The table lists the work function and density of states near the Fermi level of 9 films that contain titanium, calculated with PBE in CP2K 2026.2. The geometries come from an earlier relaxation with PBEsol.

```
crystal,crystal structure,film,work function (eV),DOS within 0.2 eV of the Fermi level (states/eV per atom)
TiTa(100),Cmmm,8.1 Å,3.54,1.383
TiAl2Ag(110),P4/mmm,6.1 Å,4.17,0.882
HfTiN(100),Pmn2_1,6.2 Å,3.19,0.970
TiRh(11-20),WC type,5.7 Å,3.94,1.055
Ti2Ga3Ge3(100),–,"8 Å, Ge at the surface",4.19,0.469
Ti2Ga3Si3(100),–,"8 Å, Si at the surface",4.54,0.450
Hf2TiC3(001),Immm,19.1 Å,3.30,0.243
TiTa2C3(10-10),P-3m1,5.4 Å,4.53,0.612
TiW2(11-20),CdI2 type,6.7 Å,4.73,1.144
```

Within this set, the density of states near the Fermi level and the work function vary largely independently of each other.